# Calculated ionisation energy and band gap across films with (110) faces

Here we have 6 films with (110) faces. Their ionisation energy and band gap were computed with PBEsol, using the unnamed plane-wave code.

| crystal | crystal structure | film | ionisation energy (eV) | band gap (eV) |
|---|---|---|---|---|
| ScTaO4(110) | P2/c | 3.7 Å | 6.91 | 3.65 |
| HfO2(110) | P2_1/c | 7.2 Å | 6.07 | 3.98 |
| AgGaS2(110) | I-42d | 6.0 Å | 6.02 | 1.80 |
| MgO(110) | rock salt | 11.9 Å | 4.68 | 2.15 |
| SnPb4Se5(110) | I4/mmm | 12.1 Å | 4.24 | 0.63 |
| C(110) | diamond | 18.9 Å, H-capped | 2.95 | 2.00 |

Of all entries, HfO2(110) has the largest band gap, at 3.98 eV, and SnPb4Se5(110) the smallest, at 0.63 eV. There is a clear tendency in the table for a higher ionisation energy to come with a larger band gap. The tendency does not hold for ScTaO4(110) compared with HfO2(110). Although the ionisation energy of ScTaO4(110) is higher, at 6.91 eV against 6.07 eV, its band gap of 3.65 eV is smaller than the 3.98 eV of HfO2(110).